We calculated band gaps for 14 crystals that contain rubidium with r2SCAN, using GPAW 26.7.0, and put the results in the table below. Just to be clear, the mean atomic mass comes from the formula, not from the calculations.

| crystal | band gap (eV) | mean atomic mass (u) |
|---|---|---|
| RbNb2O5 (Cmmm) | 0.00 | 43.91 |
| RbNiCl3 (P6_3/mmc) | 2.25 | 50.10 |
| RbO (Immm) | 2.29 | 50.73 |
| Rb2TiCu2S4 (P4_2/mcm) | 1.85 | 52.68 |
| Rb2Cu3S4 (Fmmm) | 0.00 | 54.42 |
| CsRbSr2Cl6 (Amm2) | 6.01 | 60.63 |
| CsRbGa2S4 (C2) | 3.65 | 60.76 |
| RbCo2As2 (I4/mmm) | 0.00 | 70.64 |
| Rb6Br5Cl (C2/m) | 4.91 | 78.98 |
| RbCu4Te3 (P4/mmm) | 0.00 | 90.31 |
| CsRbSn2Br6 (P4/mmm) | 0.66 | 93.52 |
| Rb2Te (antifluorite) | 2.29 | 99.51 |
| RbK2BiI6 (Fm-3m) | 3.16 | 113.40 |
| RbAu (CsCl type) | 0.49 | 141.22 |

The band gap of RbNiCl3 is 2.25 eV, that of Rb2Te is 2.29 eV, so hardly any difference. Their mean atomic mass, though, is 50.10 u versus 99.51 u. Between band gap and mean atomic mass there's no clear relation in this table. If you split off the 3 crystals that contain chlorine, their average band gap is 4.39 eV, compared with 1.31 eV for the others.